For each of the 9 films that contain vanadium below, the work function and density of states near the Fermi level were calculated with PW91, using GPAW 26.7.0. Structural relaxation was carried out separately, with PBEsol, before these values were calculated.

```
crystal       crystal structure                     film  work function (eV)  DOS within 0.2 eV of the Fermi level (states/eV per atom)
VO2(100)                      –   11 Å, O at the surface               5.873                                                      0.446
V5S2O8(100)                   –   11 Å, S at the surface               5.872                                                      0.452
V5Se2O8(100)                  –  11 Å, Se at the surface               5.136                                                      0.460
VWSi4(0001)                   –    8 Å, W at the surface               4.381                                                      0.565
VSi2(0001)                    –    8 Å, V at the surface               4.144                                                      0.647
Ti3VSi2(100)                  –   10 Å, V at the surface               3.896                                                      1.020
TaVSi4(0001)                  –   8 Å, Ta at the surface               3.879                                                      0.712
NbVSi4(0001)                  –   8 Å, Nb at the surface               3.697                                                      0.763
TaVC2(110)               P4/mmm                    4.3 Å               3.639                                                      0.485
```

Where the density of states near the Fermi level is higher, the work function is usually smaller, although the relation is not strict. Ti3VSi2(100) does not follow this pattern: its density of states near the Fermi level is higher than that of TaVC2(110) (1.020 states/eV per atom against 0.485 states/eV per atom), yet its work function is larger (3.896 eV against 3.639 eV). Ti3VSi2(100) has the highest density of states near the Fermi level in the table, at 1.020 states/eV per atom, while VO2(100) has the lowest, at 0.446 states/eV per atom.